# Table of band gaps for crystals of space group Cmmm

The table listed the band gaps of 9 crystals of space group Cmmm, calculated with HSEsol in VASP 6.6.1. The crystal structures had been relaxed beforehand with r2SCAN. Unlike the other columns, the mean atomic mass was derived from the formula rather than calculated.

| crystal | mean atomic mass (u) | band gap (eV) |
|---|---|---|
| VInO4 | 38 | 1.990 |
| La4NiO8 | 57 | 2.021 |
| Ba2SrTi3O9 | 43 | 3.168 |
| VAlO4 | 24 | 1.474 |
| Ba2SrHf3O9 | 69 | 5.078 |
| CaZr2PbO6 | 53 | 4.090 |
| ZrHf2GeO8 | 54 | 4.053 |
| YSc2In2N5 | 48 | 1.549 |
| VGaO4 | 31 | 1.693 |

A higher mean atomic mass mostly went together with a larger band gap. Compared with CaZr2PbO6, La4NiO8 had a higher mean atomic mass, 57 u against 53 u, but a smaller band gap, 2.021 eV against 4.090 eV, contrary to the tendency. The largest band gap was calculated for Ba2SrHf3O9, at 5.078 eV, and the smallest band gap for VAlO4, at 1.474 eV. The 3 crystals that contain vanadium had a mean band gap of 1.719 eV, the others a mean of 3.327 eV. The calculations did not settle whether each of these crystals can be made. Some of them exist only on paper.